# Crystals of space group C2/m and their density and volume per atom

The density and volume per atom shown here for 10 crystals of space group C2/m were obtained by calculation, with PET-OMAD-S as the method and UPET 0.3.1 as the program. Unlike the other columns, the mean atomic mass needs no calculation beyond the chemical formula.

```
crystal     mean atomic mass (u)  density (g/cm³)  volume per atom (Å³)
Zr3HfSe8                      90              6.0                 24.88
Hf2VC3                        74             11.1                 11.06
ZrHfCo4Si4                    62              7.9                 13.06
Si4C                          25              2.6                 16.06
ZrTi2Mo2N5                    45              7.4                 10.10
AlIn2N3                       50              7.3                 11.31
Ta4WC5                        97             14.9                 10.81
HfO2                          70              8.2                 14.29
Al2Ga                         41              4.2                 16.46
ZrHfO4                        56              6.6                 13.97
```

The largest volume per atom in the table belongs to Zr3HfSe8, at 24.88 Å³, and the smallest to ZrTi2Mo2N5, at 10.10 Å³. If we compare the volume per atom with the density, the one generally rises as the other falls, though not in every case. One exception is HfO2 compared with AlIn2N3. Although the volume per atom of HfO2 is larger, at 14.29 Å³ against 11.31 Å³, its density of 8.2 g/cm³ is higher than the 7.3 g/cm³ of AlIn2N3. The density of HfO2 exceeds that of AlIn2N3 even though its atoms take up more room. This is explained entirely by the mean atomic mass, which is 70 u for HfO2 and 50 u for AlIn2N3, since density is that mass over the volume per atom.